## Point defects in crystals that contain magnesium: gap between filled and empty levels and maximum atomic spin moment

Each row holds one of 8 point defects in crystals that contain magnesium. The columns give the gap between filled and empty levels and maximum atomic spin moment, calculated with MS2 in VASP. These calculations start from structures relaxed with PBE.

```
crystal	crystal structure	defect	gap between filled and empty levels (eV)	max. spin moment of an atom (μB)
Mg2CoO4	spinel	Mg-on-Co antisite, cell of 28 atoms	0.0	3.15
MgHf2ZnO6	R3	Hf vacancy (site 1 of 2), cell of 39 atoms	0.0	0.60
Li2MgPbP2O8	P-3	12.5% N	1.2	0.57
MgO2	Pa-3	12.5% Cl	1.7	0.57
MgTe	wurtzite	Bi-doped, cell of 36 atoms	0.6	0.45
MgCdTeS	P3m1	Cu-doped, +1% biaxial strain in the (0001) plane, cell of 36 atoms	0.0	0.28
MgCO3	R-3c	12.5% B	0.5	0.25
MgSiO3	Imm2	16.7% Al	0.0	0.10
```

The Mg-on-Co antisite in Mg2CoO4 has the largest maximum atomic spin moment, with 3.15 μB. MgSiO3 with 16.7% Al has the smallest, with 0.10 μB. Knowing the maximum atomic spin moment of a crystal here gives no clear hint about its gap between filled and empty levels.